Using UPET 0.3.1 with PET-OMAD-S, I calculated the formation energy, volume per atom and density of 12 crystals that contain lead, as listed below.

| crystal | structure | formation energy (eV/atom) | volume per atom (Å³) | density (g/cm³) |
|---|---|---|---|---|
| Si3PbC4 | Amm2 | 0.3546 | 12.10 | 5.826 |
| Ge4PbC3 | P3m1 | 0.7989 | 16.12 | 6.873 |
| Pd8Ge4Sn3Pb | Cm | -0.5034 | 17.53 | 10.093 |
| RhPb2 | I4/mcm | -0.0773 | 21.64 | 13.229 |
| TaPbSe2 | P-6m2 | -0.6919 | 23.72 | 9.556 |
| Sn2Pb6SeS7 | Imm2 | -0.5214 | 25.55 | 7.245 |
| CdSnPbSe3 | P3m1 | -0.4813 | 25.60 | 7.299 |
| SiPb | zinc blende | 0.4536 | 29.47 | 6.630 |
| Pb2TeS | C2/m | -0.4300 | 29.50 | 8.079 |
| CdPb3Te4 | Imma | -0.3319 | 31.85 | 8.109 |
| GeSnPb2 | P3m1 | 0.2132 | 34.84 | 7.218 |
| HgPbTe2 | P6_3mc | -0.1079 | 39.95 | 6.890 |

In terms of volume per atom, HgPbTe2 was at the top with 39.95 Å³ and Si3PbC4 at the bottom with 12.10 Å³. In this table the formation energy and the volume per atom showed no clear relation.